The table covers 16 crystals of space group Amm2. Their minimum direct gap, effective electron mass and density were not measured but calculated, using PBEsol as implemented in VASP 6.6.1.

| crystal | minimum direct gap (eV) | electron mass (mₑ) | density (g/cm³) |
|---|---|---|---|
| Zr3SiO8 | 3.52 | 1.22 | 5.561 |
| TiGeO3 | 2.29 | 1.10 | 4.668 |
| LiLaTi2O6 | 2.66 | 1.05 | 4.848 |
| Zr3GeO8 | 2.69 | 0.74 | 6.016 |
| La2YAlO6 | 3.04 | 0.69 | 5.808 |
| Hf4ZnCdO10 | 3.59 | 0.49 | 7.977 |
| ZnBe3O4 | 3.53 | 0.46 | 3.859 |
| YSc3In2N6 | 0.82 | 0.37 | 6.075 |
| ZrHf2Pb3O9 | 2.80 | 0.33 | 9.466 |
| Al2In2AsP3 | 1.22 | 0.31 | 4.008 |
| PbPN3 | 0.36 | 0.27 | 6.301 |
| CsRbAg4I6 | 2.16 | 0.26 | 5.157 |
| Ca8Bi3PO2 | 1.15 | 0.22 | 4.824 |
| ZnSnO3 | 0.31 | 0.22 | 4.623 |
| Ca8Bi3SbO2 | 1.05 | 0.20 | 5.099 |
| MgZn2CdO4 | 0.66 | 0.17 | 5.111 |

At the two ends of the range of density stood ZrHf2Pb3O9 with 9.466 g/cm³ and ZnBe3O4 with 3.859 g/cm³. No clear connection between the minimum direct gap and the density appeared in these data. With almost equal minimum direct gaps, 3.52 eV for Zr3SiO8 and 3.59 eV for Hf4ZnCdO10, the two crystals still differed clearly in density: 5.561 g/cm³ against 7.977 g/cm³. The 3 crystals that contain zirconium averaged 7.014 g/cm³ in density, while all other crystals averaged 5.258 g/cm³.